Using SIESTA with PBEsol, the band gap and effective electron mass were calculated for 12 crystals that contain oxygen. The table shows the results. Structures were not relaxed with the method used here but earlier, with PBE.

| crystal | structure | band gap (eV) | electron mass (mₑ) |
|---|---|---|---|
| ZrHfMo2O8 | P2/m | 0.5 | 0.8 |
| GaBiO3 | I4/mcm | 1.2 | 0.2 |
| HfTiPb2O6 | P4mm | 1.7 | 0.8 |
| LaAl2BiO6 | P-3m1 | 2.1 | 0.4 |
| ZrTiZn2O6 | C2/m | 2.3 | 1.1 |
| CdSi2SnO7 | C2 | 2.4 | 0.4 |
| NaZr2BiO6 | P4mm | 2.6 | 0.9 |
| TaAlSi2O8 | I-4m2 | 3.6 | 1.2 |
| LaNbO4 | I4_1/a | 4.0 | 3.2 |
| Zr3HfO8 | Amm2 | 4.0 | 0.8 |
| Hf4Si3GeO16 | P-43m | 4.9 | 0.7 |
| CsRbP2H4O8 | Pm | 4.9 | 0.5 |

Sorting by band gap does not bring the effective electron mass into any recognisable order for this set.